For 11 tungsten-doped crystals, the substitution energy and distance to the site's neighbours were calculated with PBEsol using GPAW, and the results are given below.

| crystal | crystal structure | defect | substitution energy (eV) | mean distance to neighbours (Å) |
|---|---|---|---|---|
| NaGa4 | I4/mmm | W-doped, cell of 25 atoms | 3.1 | 3.377 |
| Li | hcp | W-doped, cell of 48 atoms | 4.4 | 2.859 |
| ZrCu4Ag | F-43m | W-doped, cell of 24 atoms | 3.3 | 2.842 |
| Nb | bcc | W-doped, cell of 32 atoms | -0.1 | 2.797 |
| Ti3Cu | Cu3Au type | W-doped, cell of 32 atoms | 0.1 | 2.749 |
| MoGe2 | I4/mmm | W-doped, +1% biaxial strain in the (001) plane, cell of 27 atoms | 0.6 | 2.714 |
| Ti3V2Si3 | P6_3/mcm | W-doped, cell of 32 atoms | 0.6 | 2.560 |
| HfTaC2 | R-3m | W-doped, cell of 28 atoms | 1.5 | 2.215 |
| MoC | WC type | W-doped, cell of 36 atoms | 0.0 | 2.178 |
| Zr2SeC | R-3m | W-doped, cell of 28 atoms | 2.6 | 2.132 |
| ScTa2AlO8 | Imm2 | W-doped, cell of 36 atoms | 3.2 | 1.981 |

At 4.4 eV, the substitution energy of W-doped Li is the highest in the table. The lowest is that of W-doped Nb, at -0.1 eV. Here the substitution energy shows no consistent relation to the distance to the site's neighbours. Although their distances to the site's neighbours are close (2.842 Å for W-doped ZrCu4Ag, 2.797 Å for W-doped Nb), the substitution energy of W-doped ZrCu4Ag is 3.3 eV and that of W-doped Nb is -0.1 eV.

Defect energies are for neutral defects, with atoms exchanged with the pure elements.